Density, maximum zone-centre phonon frequency without LO shift and minimum optical phonon frequency of crystals of space group P-3m1

For 9 crystals of space group P-3m1, the density, maximum zone-centre phonon frequency without LO shift and minimum optical phonon frequency were calculated with rVV10, using the unnamed plane-wave code. The results are gathered in the table below.

| crystal | density (g/cm³) | max. phonon at Γ, no LO shift (cm⁻¹) | min. optical phonon at Γ (cm⁻¹) |
|---|---|---|---|
| Zn2Al2Se5 | 4.6 | 440 | -85 |
| Y2S3 | 3.8 | 301 | 88 |
| Lu2Ge2O5 | 7.3 | 473 | -175 |
| In2Ge2O5 | 6.0 | 463 | -184 |
| Al2Cd2Se5 | 4.9 | 434 | 33 |
| GeSnS4 | 4.0 | 353 | 30 |
| MgGe2Br6 | 4.1 | 289 | 17 |
| YBr | 4.6 | 220 | 32 |
| ZrSnS4 | 4.0 | 334 | 28 |

Among the crystals in the table, Lu2Ge2O5 has the highest density (7.3 g/cm³), and Y2S3 has the lowest density (3.8 g/cm³). If we compare the maximum zone-centre phonon frequency without LO shift with the density, we see a general tendency for a higher maximum zone-centre phonon frequency without LO shift to come with a higher density.

GeSnS4 and YBr are one example that goes against this tendency. GeSnS4 has the higher maximum zone-centre phonon frequency without LO shift (353 cm⁻¹ against 220 cm⁻¹), but its density is lower: 4.0 g/cm³ against 4.6 g/cm³. On average, the density is 3.9 g/cm³ for the 3 crystals that contain sulfur and 5.2 g/cm³ for the rest.

In the table of phonon frequencies, a negative value stands for an imaginary frequency. An imaginary frequency means that the structure is not stable in this form.